## Computed values of density of states near the Fermi level and work function for films with (010) faces

The density of states near the Fermi level and work function of 13 films with (010) faces were obtained from LDA calculations run in VASP 6.6.1, and the results are tabulated here. The calculations used structures previously relaxed with PBE.

| crystal | crystal structure | film | DOS within 0.2 eV of the Fermi level (states/eV per atom) | work function (eV) |
|---|---|---|---|---|
| CrFeTe2(010) | Imm2 | 11.4 Å | 0.986 | 4.8 |
| FeHSe2(010) | Pnnm | 5.9 Å | 0.911 | 5.1 |
| Ni2SiGe(010) | Pmn2_1 | 5.4 Å | 0.797 | 5.0 |
| TiSiGe(010) | Imm2 | 5.2 Å | 0.788 | 4.5 |
| TiSi(010) | Cmmm | 6.3 Å | 0.782 | 3.8 |
| HfPtSi2(010) | Pmc2_1 | 6.8 Å | 0.711 | 3.6 |
| Ta2AsP(010) | Imm2 | 6.8 Å | 0.513 | 5.0 |
| WSiGe(010) | Fmm2 | 20.9 Å | 0.464 | 4.7 |
| NiPtGe2(010) | Pmc2_1 | 18.2 Å | 0.448 | 5.0 |
| NiPdSi2(010) | Pmc2_1 | 17.8 Å | 0.422 | 4.6 |
| PdSe2(010) | Pa-3 | 9.4 Å | 0.419 | 5.1 |
| Al3Ag(010) | P2/c | 11.5 Å | 0.381 | 4.4 |
| WP2(010) | Cmc2_1 | 16.8 Å | 0.336 | 5.1 |

Splitting the table into the 6 crystals that contain silicon and the rest gave mean work functions of 4.4 eV and 4.9 eV. Within this table, no clear connection was found between the work function of a crystal and its density of states near the Fermi level.